### Computed Fermi velocities, crystals with the rock-salt structure

I ran PBE calculations in FLEUR for 11 crystals with the rock-salt structure and collected their Fermi velocities in the table below. The structures were relaxed beforehand with PBEsol, not with the method used here. Unlike the other columns, the mean atomic mass follows directly from the formula.

| crystal | mean Fermi velocity (×10⁵ m/s) | mean atomic mass (u) |
|---|---|---|
| TaAs | 6.271 | 127.94 |
| TiP | 5.231 | 39.42 |
| ScSb | 6.859 | 83.36 |
| InP | 7.259 | 72.90 |
| TaN | 9.680 | 97.48 |
| CrP | 4.392 | 41.48 |
| HfN | 11.046 | 96.25 |
| InSb | 9.967 | 118.29 |
| CeO | 1.893 | 78.06 |
| InBi | 11.063 | 161.90 |
| InAs | 8.305 | 94.87 |

Sorting by Fermi velocity roughly sorts by mean atomic mass too, since higher Fermi velocities tend to come with higher mean atomic masses. HfN and TaAs go against this. HfN has the higher Fermi velocity of the two, 11.046 ×10⁵ m/s compared with 6.271 ×10⁵ m/s, but its mean atomic mass, 96.25 u, is lower than the 127.94 u of TaAs. The Fermi velocity ranges from 1.893 ×10⁵ m/s for CeO to 11.063 ×10⁵ m/s for InBi. Down one group, with everything else fixed, the Fermi velocity goes up step by step: InP 7.259 ×10⁵ m/s, InAs 8.305 ×10⁵ m/s, InSb 9.967 ×10⁵ m/s, InBi 11.063 ×10⁵ m/s. For HfN I get a Fermi velocity of 11.046 ×10⁵ m/s and for InBi one of 11.063 ×10⁵ m/s, so nearly the same. Their mean atomic masses, 96.25 u and 161.90 u, are clearly apart.